# Comparing Poisson's ratio, Young's modulus, elastic constant C44 and Debye temperature across crystals that contain silver

For this part of the report we calculated the Poisson's ratio, Young's modulus, elastic constant C44 and Debye temperature of 9 crystals that contain silver using WC in SIESTA 5.4.2, and the results are collected in the table.

| crystal | Poisson's ratio | Young's modulus (GPa) | C44 (GPa) | elastic Debye temperature (K) |
|---|---|---|---|---|
| Cs2AgBiBr6 (Fm-3m) | 0.34 | 26.74 | 6.7 | 144 |
| InAgS2 (R-3m) | 0.37 | 63.30 | 15.5 | 243 |
| AgInTe2 (I-42d) | 0.36 | 36.04 | 19.3 | 156 |
| AlAgTe2 (I-42d) | 0.37 | 42.45 | 20.3 | 183 |
| GaAgTe2 (I-42d) | 0.36 | 42.52 | 20.7 | 174 |
| InAgSe2 (R-3m) | 0.35 | 67.36 | 26.3 | 223 |
| Al2NiAg (R-3m) | 0.33 | 128.98 | 39.8 | 378 |
| YAg (CsCl type) | 0.32 | 86.13 | 42.5 | 251 |
| LuAg (CsCl type) | 0.32 | 101.86 | 51.1 | 225 |

For the 3 crystals in the table that contain tellurium, the mean Poisson's ratio comes to 0.36. For all the others it is 0.34. In general, the elastic constant C44 goes down as the Poisson's ratio goes up, although not in every case. AlAgTe2 and Cs2AgBiBr6 depart from this pattern. The Poisson's ratio is higher for AlAgTe2 (0.37) than for Cs2AgBiBr6 (0.34), yet the elastic constant C44 of AlAgTe2, at 20.3 GPa, is higher than the 6.7 GPa found for Cs2AgBiBr6.